## Table of maximum shift of a host atom, outward shift of the neighbours and defect formation energy for germanium vacancies in crystals that contain germanium

The table lists the maximum shift of a host atom, outward shift of the neighbours and defect formation energy of 12 germanium vacancies in crystals that contain germanium, calculated with PBEsol in Quantum ESPRESSO.

```
crystal     crystal structure                                                defect  max. shift of a host atom (Å)  mean outward shift of neighbours (Å)  defect formation energy (eV)
MoSiGe                   I4mm                          Ge vacancy, cell of 26 atoms                          0.183                                -0.022                         2.772
Si3Ge                    R-3m                          Ge vacancy, cell of 31 atoms                          0.094                                 0.045                         3.306
Si3Ge4                    R3m            Ge vacancy (site 6 of 8), cell of 41 atoms                          2.161                                -0.595                         2.203
Ge2Sn3                    R3m            Ge vacancy (site 2 of 4), cell of 29 atoms                          0.744                                -0.459                         1.298
Ge2SiN4                    Pm            Ge vacancy (site 4 of 4), cell of 27 atoms                          0.222                                 0.001                         9.271
NbGe2                  P6_222                          Ge vacancy, cell of 26 atoms                          0.168                                -0.032                         1.331
SiGe5N8                 F-43m            Ge vacancy (4-fold site), cell of 27 atoms                          0.215                                 0.207                         8.529
Cr3Ge                   Pm-3n                          Ge vacancy, cell of 31 atoms                          0.087                                -0.087                         2.657
HfNiGe           half-Heusler                          Ge vacancy, cell of 23 atoms                          0.070                                 0.070                         4.620
W2Ge3                  I4/mmm           Ge vacancy (14-fold site), cell of 24 atoms                          0.215                                -0.019                         1.859
Si2Ge3SnN8               Imm2            Ge vacancy (6-fold site), cell of 27 atoms                          0.185                                 0.144                         7.725
Si5Ge2                   R-3m  Ge vacancy (next to 1 Ge and 3 Si), cell of 41 atoms                          0.601                                -0.387                         3.143
```

A larger outward shift of the neighbours generally goes with a higher defect formation energy. The trend does not hold for the Ge vacancy in W2Ge3 against the Ge vacancy in Si5Ge2. Although the Ge vacancy in W2Ge3 has a larger outward shift of the neighbours, -0.019 Å compared with -0.387 Å, its defect formation energy of 1.859 eV is lower than the 3.143 eV of the Ge vacancy in Si5Ge2. Another case concerns the Ge vacancy in NbGe2 and the Ge vacancy in Si3Ge4. The outward shift of the neighbours is larger for the Ge vacancy in NbGe2 (-0.032 Å versus -0.595 Å), and yet the defect formation energy of the Ge vacancy in NbGe2 (1.331 eV) is lower than that of the Ge vacancy in Si3Ge4 (2.203 eV). Averaged over the 3 crystals that contain nitrogen, the outward shift of the neighbours is 0.117 Å. The remaining crystals average -0.165 Å. The energies refer to neutral defects, with the pure elements as the source and sink of atoms.